Maximum gap near the Fermi level, distance to the site's neighbours and change in volume per atom of germanium-doped crystals

Here you will find calculated values of the maximum gap near the Fermi level, distance to the site's neighbours and change in volume per atom for 9 germanium-doped crystals. The calculations were done with PBEsol in the unnamed code.

```
crystal,crystal structure,defect,max. gap near the Fermi level (eV),mean distance to neighbours (Å),change in volume (%)
Al2O3,C2/m,"Ge-doped, cell of 60 atoms",3.0,1.8861,1.06
Sc2AlGaN4,I-4,"Ge-doped, cell of 32 atoms",2.7,1.8871,0.31
B,R-3m,"Ge-doped, cell of 48 atoms",0.9,2.0105,3.09
KInP2S7,C2,"Ge-doped, cell of 33 atoms",1.9,2.2286,0.79
ZnSiP2,I-42d,"Ge-doped, cell of 32 atoms",1.2,2.3217,0.64
AlCuS2,I-42d,"Ge-doped, cell of 32 atoms",0.7,2.4094,1.21
Ga7InP8,I-4m2,"Ge-doped, cell of 32 atoms",1.0,2.4255,0.77
Ga2AsP,Cm,"Ge-doped, +2% biaxial strain in the (010) plane, cell of 32 atoms",0.5,2.4665,0.41
AlGaInSb3,Cm,"Ge-doped, cell of 36 atoms",0.3,2.5370,-1.21
```

The distance to the site's neighbours and the maximum gap near the Fermi level tend to run in opposite directions here: a larger distance to the site's neighbours usually comes with a smaller maximum gap near the Fermi level. Not every pair follows the trend. Ge-doped ZnSiP2, whose distance to the site's neighbours is larger than that of Ge-doped B (2.3217 Å versus 2.0105 Å), has a maximum gap near the Fermi level of 1.2 eV, which is larger than the 0.9 eV found for Ge-doped B. Ge-doped Al2O3 has the largest maximum gap near the Fermi level in this set, 3.0 eV, while Ge-doped AlGaInSb3 has the smallest, 0.3 eV.